Results for point defects in crystals that contain silicon: change in volume per atom and distance to the site's neighbours

For 15 point defects in crystals that contain silicon, we calculated the change in volume per atom and distance to the site's neighbours with PBEsol, using the unnamed plane-wave code. The results are collected in the following table.

```
crystal     crystal structure                      defect  change in volume (%)  mean distance to neighbours (Å)
Si2Sn                    P3m1  Co-doped, cell of 48 atoms                  −1.4                             2.22
Si3Ge3Sn2                P3m1                      25% In                  −0.5                             2.59
Zr2Mo2SiC3             P6_3mc                    16.7% Al                   0.5                             2.80
HfTiW2Si4                  Pm  As-doped, cell of 32 atoms                   0.6                             2.65
Bi2SiO5                Cmc2_1  Ga-doped, cell of 32 atoms                   0.9                             1.84
SiS2                    I-42d  In-doped, cell of 48 atoms                   1.1                             2.45
Ti4Si5Ge3                  C2                    6.67% Sb                   1.9                             2.78
Cr3Si                   Pm-3n                    4.17% Nb                   2.0                             2.65
Si                       Ia-3                    3.12% Bi                   2.3                             2.69
Co3PdSi4                   R3                      25% Ga                   2.7                             2.62
Co3Si                P6_3/mmc  Sb-doped, cell of 24 atoms                   3.4                             2.52
TaSi4C5                   R3m                       20% B                   4.1                             1.99
Co3PdSi3Ge                 R3                    16.7% Al                   4.9                             2.65
CoSi                    P2_13                    6.25% Sb                   5.0                             2.66
CoSi2                fluorite                    12.5% Cd                   6.2                             2.48
```

Zr2Mo2SiC3 with 16.7% Al has the largest distance to the site's neighbours of all entries (2.80 Å), while Ga-doped Bi2SiO5 has the smallest (1.84 Å). In this table, the distance to the site's neighbours and the change in volume per atom show no clear relation. Although As-doped HfTiW2Si4 and CoSi with 6.25% Sb are close in distance to the site's neighbours, at 2.65 Å and 2.66 Å, their change in volume per atom is quite different (0.6 % and 5.0 %).